Formation energy and density calculated for crystals that contain bismuth

For 13 crystals that contain bismuth, the formation energy and density are given in the following table. The values were obtained from calculations with r2SCAN in GPAW 26.7.0.

| crystal | formation energy (eV/atom) | density (g/cm³) |
|---|---|---|
| YPtBi (half-Heusler) | −1.19 | 10.877 |
| MgHgBi (P4/nmm) | −0.10 | 9.080 |
| InBi (NiAs type) | 0.04 | 8.710 |
| In3Bi (Fm-3m) | 0.06 | 8.083 |
| AgBiTe2 (P4/mmm) | −0.07 | 7.980 |
| BiO2 (I4_1/amd) | −0.97 | 7.645 |
| B2BiAs (P-4m2) | 0.44 | 7.526 |
| GeBi2Te4 (I-4m2) | −0.05 | 7.098 |
| AgBi3As2Te2 (P-4m2) | 0.10 | 6.519 |
| NaBiTe2 (P4/mmm) | −0.51 | 6.377 |
| CsZnBi (P4/nmm) | −0.34 | 6.279 |
| Tl2AgBiCl6 (Fm-3m) | −1.05 | 5.142 |
| CaMg2BiAs (P3m1) | −0.88 | 4.637 |

A clear link between formation energy and density is not apparent in this set of crystals. Of all crystals in the table, YPtBi has the highest density, 10.877 g/cm³, while CaMg2BiAs has the lowest density, 4.637 g/cm³. Whether all of these crystals can be made is not shown by calculations of this kind, and some of them exist only on paper.